Screening of films that contain carbon by surface energy and mean nearest-neighbour distance

Using UPET with PET-OMAD-S, we computed the surface energy and mean nearest-neighbour distance for a set of 8 films that contain carbon, listed in the table that follows.

```
crystal	crystal structure	film	surface energy (J/m²)	mean nearest-neighbour distance (Å)
Ti6C5N(010)	C2/m	9.0 Å	4.01	2.054
TaWC(11-20)	P3m1	7.7 Å	3.60	2.089
Ta3CN2(010)	Amm2	18.5 Å	3.20	2.067
TaNbCN(11-20)	R-3m	4.7 Å	3.01	2.132
HfC(001)	rock salt	11.6 Å	1.91	2.257
HfSiC2(11-20)	R3m	8.3 Å	1.50	1.931
ZrSiC2(11-20)	P3m1	5.0 Å	1.66	1.948
Nb2C(100)	Pnma	5.4 Å	2.95	2.111
```

Across this set, knowing the surface energy of a crystal says little about its mean nearest-neighbour distance. Among these crystals, HfC(001) has the largest mean nearest-neighbour distance, at 2.257 Å, while HfSiC2(11-20) has the smallest mean nearest-neighbour distance, at 1.931 Å.